The table lists the density and net spin moment per atom of 15 crystals that contain cobalt, calculated with LDA in the unnamed plane-wave code.

| crystal | density (g/cm³) | net moment per atom (μB) |
|---|---|---|
| La2CoRuO6 (Fm-3m) | 7.87 | 0.4 |
| Fe3CoNi8 (P2/m) | 9.42 | 1.2 |
| Co3Ni4Sn4 (P3m1) | 9.81 | 0.0 |
| V4Co7Ge6 (Im-3m) | 8.62 | 0.3 |
| Mn2FeCo (Pmmm) | 8.97 | 1.5 |
| In2CoCu (P4/mmm) | 9.82 | 0.1 |
| Co4Ni3Cu (Pmmm) | 9.72 | 1.0 |
| Mn2CoPd (Pmmm) | 9.81 | 1.4 |
| SrCoO2 (P3_121) | 5.42 | 0.7 |
| CoAg (R-3m) | 10.49 | 0.8 |
| BaSr2Co3O6 (C2) | 5.72 | 0.7 |
| MnFe5Co4 (P4/mmm) | 9.03 | 2.0 |
| Fe3CoPd8 (P2/m) | 11.27 | 1.2 |
| YV2CoH6 (Amm2) | 5.59 | 0.1 |
| FeCoNi (Imm2) | 9.38 | 1.5 |

The density ranges from 5.42 g/cm³ for SrCoO2 to 11.27 g/cm³ for Fe3CoPd8. Sorting by net spin moment per atom gives no clear order in density. The 3 crystals that contain oxygen have a mean density of 6.34 g/cm³, the others one of 9.33 g/cm³.